Using the unnamed code with PBEsol, we obtained the shear modulus and elastic constant C12 of 12 crystals of two elements, listed below. Unlike the other columns, the mean atomic mass follows from the composition.

| crystal | shear modulus (GPa) | mean atomic mass (u) | C12 (GPa) |
|---|---|---|---|
| IrRu (P-3m1) | 175 | 147 | 220 |
| TaPt (P4/mmm) | 131 | 188 | 107 |
| IrO2 (rutile) | 105 | 75 | 281 |
| TaRh (P4/mmm) | 95 | 142 | 149 |
| CeO2 (fluorite) | 80 | 57 | 109 |
| Ta3Nb (Fm-3m) | 63 | 159 | 160 |
| SnO2 (fluorite) | 62 | 50 | 58 |
| Al2Co (antifluorite) | 53 | 38 | 86 |
| Nb8Sn (I4/mmm) | 39 | 96 | 164 |
| PbS (rock salt) | 33 | 120 | 16 |
| PbSe (rock salt) | 30 | 143 | 12 |
| InBi (zinc blende) | 14 | 162 | 30 |

As a general tendency, the elastic constant C12 is higher in crystals whose shear modulus is higher. Compare TaPt and Nb8Sn: the shear modulus is higher for TaPt (131 GPa against 39 GPa), while the elastic constant C12 of TaPt is lower (107 GPa against 164 GPa). The elastic constant C12 ranges from 12 GPa for PbSe to 281 GPa for IrO2.